Calculated minimum direct gap and Poisson's ratio, crystals that contain bismuth

Calculations with LDA in SIESTA gave the minimum direct gap and Poisson's ratio of 13 crystals that contain bismuth, which are listed in the table.

```
crystal                minimum direct gap (eV)  Poisson's ratio
Li3Bi (Fm-3m)                             1.24           0.1821
NaLi5Bi2 (P3m1)                           0.67           0.1874
LiBiO3 (R3c)                              0.74           0.2259
Ge2Bi2Se5 (P-3m1)                         0.17           0.2315
YNiBi (half-Heusler)                      1.01           0.2504
BiSbTeSe2 (R3m)                           0.24           0.2547
CsNa2Bi (Heusler)                         0.16           0.2648
ScNiBi (half-Heusler)                     1.16           0.2679
Al2BiAs (P-4m2)                           0.15           0.2736
NaBiO3 (R3c)                              0.54           0.2773
Ba2BiAsO6 (Fm-3m)                         2.23           0.2857
BiO2 (C2/c)                               0.96           0.3114
In3BiO6 (R3)                              2.22           0.3419
```

Knowing the Poisson's ratio of a crystal here gave no clear indication of its minimum direct gap. The highest Poisson's ratio in the table belonged to In3BiO6 (0.3419), the lowest to Li3Bi (0.1821).